## Table of substitution energy, change in volume per atom and density of states near the Fermi level for point defects in crystals that contain silicon

For 12 point defects in crystals that contain silicon, the substitution energy, change in volume per atom and density of states near the Fermi level were calculated with PBE. The calculations were run in the unnamed plane-wave code, and the results are collected in the table.

```
crystal      crystal structure                                                               defect  substitution energy (eV)  change in volume (%)  DOS within 0.4 eV of the Fermi level (states/eV per atom)
V5Si3                 P6_3/mcm                                           Mo-doped, cell of 32 atoms                      0.62                   0.9                                                       0.97
LuMnCoSi2                I-4m2                                           Ti-doped, cell of 25 atoms                      1.18                  −2.0                                                       0.78
Ti2SiGe                   Pmmm  Ga-doped, −1.2% biaxial strain in the (100) plane, cell of 32 atoms                      0.08                   0.2                                                       0.66
Ti2Ta2Si3Ge                 Pm                                           As-doped, cell of 32 atoms                     −0.13                  −0.3                                                       0.58
NbReSi                   P-62m                                           As-doped, cell of 27 atoms                      1.23                   1.4                                                       0.51
HfTiSi2                 P2_1/m                                           Mn-doped, cell of 32 atoms                      1.94                  −1.3                                                       0.42
ZrTiSi2                 Pmn2_1                                            V-doped, cell of 32 atoms                      0.91                  −0.7                                                       0.41
NiPdSi2                 P2_1/m                                           In-doped, cell of 32 atoms                      2.94                   2.7                                                       0.36
CoSi2                 fluorite                                           Bi-doped, cell of 24 atoms                      3.19                   5.1                                                       0.35
TiSi2                     Fddd  As-doped, +2.4% biaxial strain in the (001) plane, cell of 36 atoms                     −0.10                   0.1                                                       0.35
SiGe2Sn                     Pm                                           Co-doped, cell of 24 atoms                      1.06                  −1.7                                                       0.25
Pt3IrSi4                    Pm                                           Co-doped, cell of 32 atoms                      0.37                  −1.1                                                       0.24
```

For Mo-doped V5Si3, a density of states near the Fermi level of 0.97 states/eV per atom is calculated, which is the highest in the table. The lowest density of states near the Fermi level is that of Co-doped Pt3IrSi4, 0.24 states/eV per atom. No clear relation between substitution energy and density of states near the Fermi level is seen in this table. Defect energies are for neutral defects, with atoms exchanged with the pure elements.